### Exercise: comparing formation energy, density of states near the Fermi level and mean nearest-neighbour distance across crystals that contain niobium

Using WC as implemented in SIESTA, the formation energy, density of states near the Fermi level and mean nearest-neighbour distance were calculated for 9 crystals that contain niobium. The results are shown below. Unlike the other columns, the mean atomic mass comes straight from the formula and not from the calculations.

| crystal | structure | formation energy (eV/atom) | DOS within 0.2 eV of the Fermi level (states/eV per atom) | mean nearest-neighbour distance (Å) | mean atomic mass (u) |
|---|---|---|---|---|---|
| TiNb2MoN4 | P2/m | -1.39 | 0.3 | 2.18 | 48.2 |
| ZrNb2MoN4 | P2/m | -1.33 | 0.3 | 2.21 | 53.6 |
| Ba2NbSnO6 | I4/m | -2.76 | 0.2 | 2.17 | 58.2 |
| Nb4N2O | P-6m2 | -1.13 | 0.5 | 2.14 | 59.4 |
| Nb4P2O | P-6m2 | -0.98 | 0.5 | 2.26 | 64.2 |
| NbSnPb2O6 | I4/m | -1.85 | 0.2 | 2.14 | 72.2 |
| TaNbN2 | P-6m2 | -1.55 | 0.1 | 2.22 | 75.5 |
| Nb3V3Sn2 | R32 | -0.11 | 1.4 | 2.63 | 83.6 |
| Nb5Ag3 | C2/m | 0.30 | 0.9 | 2.65 | 98.5 |

On the whole, a larger mean nearest-neighbour distance goes with a higher formation energy in this table. Check TaNbN2 and Nb4N2O for yourself. TaNbN2 has the larger mean nearest-neighbour distance (2.22 Å, against 2.14 Å for Nb4N2O), yet its formation energy (-1.55 eV/atom) is lower than that of Nb4N2O (-1.13 eV/atom). TiNb2MoN4 and Ba2NbSnO6 have nearly the same mean nearest-neighbour distance (2.18 Å and 2.17 Å), but clearly different formation energies (-1.39 eV/atom and -2.76 eV/atom).